# Computed density and volume per atom of crystals that contain silicon

Below are 13 crystals that contain silicon. For each one, the table shows the density and volume per atom that come out of our r2SCAN calculations in VASP.

```json
[
  {"crystal": "Co4NiSi10 (Immm)", "density (g/cm³)": 5.08, "volume per atom (Å³)": 12.548},
  {"crystal": "Si7Sn (R-3m)", "density (g/cm³)": 3.05, "volume per atom (Å³)": 21.463},
  {"crystal": "SiGePb2 (C222)", "density (g/cm³)": 8.59, "volume per atom (Å³)": 24.898},
  {"crystal": "ZrTi6TaSi8 (Pmm2)", "density (g/cm³)": 5.40, "volume per atom (Å³)": 15.059},
  {"crystal": "Si2Sn2C (R3m)", "density (g/cm³)": 4.70, "volume per atom (Å³)": 21.581},
  {"crystal": "SiS2 (P6_222)", "density (g/cm³)": 1.94, "volume per atom (Å³)": 26.299},
  {"crystal": "La3Si2 (P4/mbm)", "density (g/cm³)": 5.56, "volume per atom (Å³)": 28.237},
  {"crystal": "Ni3Si2Ge (Pmm2)", "density (g/cm³)": 7.10, "volume per atom (Å³)": 11.888},
  {"crystal": "Si3C (Fmm2)", "density (g/cm³)": 2.59, "volume per atom (Å³)": 15.436},
  {"crystal": "Hf7VSi8 (Pmmm)", "density (g/cm³)": 9.35, "volume per atom (Å³)": 16.921},
  {"crystal": "TiWSi4 (P4/nmm)", "density (g/cm³)": 6.94, "volume per atom (Å³)": 13.724},
  {"crystal": "Si7GeSn2 (Imm2)", "density (g/cm³)": 3.66, "volume per atom (Å³)": 22.966},
  {"crystal": "La2Pt2SiGe (Imm2)", "density (g/cm³)": 9.40, "volume per atom (Å³)": 22.623}
]
```

We find no clear link between density and volume per atom across this table. Density is the mean atomic mass divided by the volume per atom. With the mass in u and the volume in Å³, we multiply by 1.6605 to get g/cm³. The volume per atom runs from 11.888 Å³ for Ni3Si2Ge up to 28.237 Å³ for La3Si2.